# Crystals of space group Fm-3m: band gaps

For 10 crystals of space group Fm-3m we computed the band gaps at the PBE level in FLEUR. The results are given in the following table. The geometries come from an earlier relaxation with PBEsol. The mean atomic mass column is derived from the formula alone and is not part of the computed results.

```
crystal	band gap (eV)	mean atomic mass (u)
Cs2NaAlCl6	4.185	52.85
ZrTiPb2O6	2.381	64.95
Cs2TiCl6	2.279	58.49
Rb2TiCl6	2.162	47.94
K2TiCl6	2.089	37.64
Cs2PdI6	0.000	125.96
MgNb3	0.000	75.76
Hg3Sb	0.000	180.88
Fe3Pb	0.000	93.68
TiRePb2O6	0.000	74.45
```

For the series K2TiCl6 2.089 eV, Rb2TiCl6 2.162 eV, Cs2TiCl6 2.279 eV, replacing the element with the next one down the group raises the band gap every time. The mean atomic mass and the band gap mostly move in opposite directions here. A crystal with a higher mean atomic mass usually has a smaller band gap. For ZrTiPb2O6 against K2TiCl6 it works the other way: the higher mean atomic mass belongs to ZrTiPb2O6 (64.95 u against 37.64 u), but the band gap of ZrTiPb2O6 is larger (2.381 eV against 2.089 eV). The mean band gap is 2.679 eV for the group of 4 crystals that contain chlorine, against 0.397 eV outside that group.